## Calculated formation energy, mean nearest-neighbour distance and minimum direct gap of crystals that contain carbon

Take 7 crystals that contain carbon. Their formation energy, mean nearest-neighbour distance and minimum direct gap, as listed below, were obtained from r2SCAN calculations in GPAW.

| crystal | formation energy (eV/atom) | mean nearest-neighbour distance (Å) | minimum direct gap (eV) |
|---|---|---|---|
| CsCdCO3F (P-6m2) | −1.8359 | 1.840 | 2.143 |
| Lu3C2I (P-3m1) | −0.9137 | 2.536 | 0.699 |
| Be2C (antifluorite) | −0.2930 | 1.881 | 4.571 |
| HfSi5C6 (P3m1) | −0.2201 | 1.914 | 1.585 |
| CaC2 (C2/c) | −0.2059 | 1.691 | 3.003 |
| CaC2 (rutile) | −0.1564 | 1.662 | 2.824 |
| In4SeC2S (I-4) | −0.0017 | 2.301 | 0.809 |

Now compare the mean nearest-neighbour distance with the minimum direct gap. Crystals whose mean nearest-neighbour distance is larger mostly have a smaller minimum direct gap. This is a tendency, not a strict rule. Be2C and CaC2 (rutile) break the pattern. The mean nearest-neighbour distance of Be2C is larger: 1.881 Å against 1.662 Å. But its minimum direct gap is larger: 4.571 eV against 2.824 eV. In the table, Lu3C2I has the largest mean nearest-neighbour distance. That value is 2.536 Å. At the other end sits CaC2 (rutile), with 1.662 Å.